Volume per atom and band gap of crystals that contain oxygen

For 11 crystals that contain oxygen, the volume per atom and band gap were computed at the PBE+U level in GPAW and are listed here.

| crystal | volume per atom (Å³) | band gap (eV) |
|---|---|---|
| MgO (rock salt) | 9.619 | 4.5 |
| TaSbO5 (Pm) | 14.063 | 1.2 |
| ZnO (rock salt) | 10.119 | 0.8 |
| NaCuO (P4/mmm) | 14.651 | 0.7 |
| WMoO6 (P4mm) | 14.439 | 0.2 |
| NaWO3 (cubic perovskite) | 11.950 | 0.0 |
| MnSnO4 (Cmmm) | 11.192 | 0.0 |
| Zn3O4 (Fd-3m) | 11.054 | 0.0 |
| FeO (rock salt) | 10.156 | 0.0 |
| CdO (rock salt) | 13.495 | 0.0 |
| MnPbO4 (Cmmm) | 12.204 | 0.0 |

The band gap did not follow the volume per atom in any clear way here.